Calculations with r2SCAN+D3(BJ) in VASP 6.6.1 supplied the basal-plane phonon-limited hole mobility at 300 K, density and basal-plane phonon-limited electron mobility at 300 K shown for the 6 crystals of space group R-3m in this table. Mobilities combine HSE06 bands (VASP) with GGA electron–phonon couplings (Quantum ESPRESSO).

```
crystal	basal-plane phonon-limited hole mobility at 300 K (cm²/(V s))	density (g/cm³)	basal-plane phonon-limited electron mobility at 300 K (cm²/(V s))
BeTe	761.9	4.844	196.9
GaS	20.5	3.929	67.3
BTe	573.4	5.562	618.3
AlTe	90.6	4.097	79.1
MgTe	38.4	3.845	122.0
ZnTe	85.7	5.763	506.4
```

On the whole, the density follows the basal-plane phonon-limited electron mobility at 300 K. Where the basal-plane phonon-limited electron mobility at 300 K is higher, the density is usually higher too. Not every pair follows it, however. For BTe the basal-plane phonon-limited electron mobility at 300 K is 618.3 cm²/(V s) and for ZnTe it is 506.4 cm²/(V s), so BTe has the higher basal-plane phonon-limited electron mobility at 300 K, but its density of 5.562 g/cm³ is lower than the 5.763 g/cm³ found for ZnTe. At 5.763 g/cm³, the density of ZnTe is the highest listed, whereas that of MgTe, at 3.845 g/cm³, is the lowest.